**Crystals that contain arsenic: effective electron mass, band gap and density**

Let's start with the table. It has 8 crystals that contain arsenic, and the effective electron mass, band gap and density for each come from calculations with PBEsol in Quantum ESPRESSO.

| crystal | electron mass (mₑ) | band gap (eV) | density (g/cm³) |
|---|---|---|---|
| Nb2Fe2SbAs (P-4m2) | 0.288 | 0.44 | 8.543 |
| AlIn4SbAsP3 (P1) | 0.046 | 0.54 | 4.904 |
| Y2GaAsN4 (Pm) | 2.475 | 0.64 | 5.189 |
| Al4Sb3As (P-43m) | 0.170 | 0.75 | 4.139 |
| Al2SbAs (Pmn2_1) | 0.343 | 0.78 | 4.026 |
| Ca12As3PN4 (Pm) | 0.361 | 0.89 | 3.175 |
| K4BeAs2 (R-3m) | 0.260 | 0.94 | 2.254 |
| Ga3AsP2 (I-4m2) | 0.094 | 1.27 | 4.584 |

Among these crystals, Ga3AsP2 has the largest band gap, 1.27 eV, while Nb2Fe2SbAs has the smallest, 0.44 eV. Now compare density with band gap: crystals with a higher density mostly have a smaller band gap.

Not every crystal fits, though. Ga3AsP2 has a density of 4.584 g/cm³ against 4.026 g/cm³ for Al2SbAs, but its band gap, at 1.27 eV, is larger than the 0.78 eV of Al2SbAs. For the band gap, the 4 crystals that contain antimony give a mean of 0.63 eV, and all the others a mean of 0.94 eV. Band gaps calculated with PBEsol are usually smaller than measured ones. Whether all of these crystals can be made is a separate question that calculations of this kind do not answer, since some exist only on paper.